## Results for crystals of two elements: densities

This table holds calculated densities for 12 crystals of two elements. The calculations used WC and were run in SIESTA 5.4.2. Mean atomic mass comes from the chemical formula, not from the calculations.

| crystal | structure | mean atomic mass (u) | density (g/cm³) |
|---|---|---|---|
| AlGa | Cm | 48.4 | 4.719 |
| TiCd | P4/nmm | 80.1 | 7.372 |
| YTl | CsCl type | 146.6 | 9.269 |
| Li2O | antifluorite | 10.0 | 1.984 |
| KPb3 | R-3m | 165.2 | 8.565 |
| Al5Mo | P6_322 | 38.5 | 4.188 |
| Si7Ge9 | Pm | 53.1 | 4.023 |
| Au2S | Pn-3m | 142.0 | 9.753 |
| Si3Sn | Pmn2_1 | 50.7 | 3.573 |
| Cu3Te2 | P4mm | 89.2 | 7.822 |
| WSi2 | P6_222 | 80.0 | 9.907 |
| TaAs | I4_1md | 127.9 | 12.306 |

In most cases, the crystal with the higher density also has the higher mean atomic mass. Compare WSi2 with KPb3. The density is 9.907 g/cm³ for WSi2 and 8.565 g/cm³ for KPb3. The mean atomic mass is 80.0 u for WSi2 and 165.2 u for KPb3, so WSi2 has the lower mean atomic mass despite its higher density. KPb3 is less dense than WSi2 even though its atoms are heavier. This is because its atoms take up more room, at 32.0 Å³ per atom against 13.4 Å³. TaAs has the highest density in the table, at 12.306 g/cm³. Li2O has the lowest, at 1.984 g/cm³.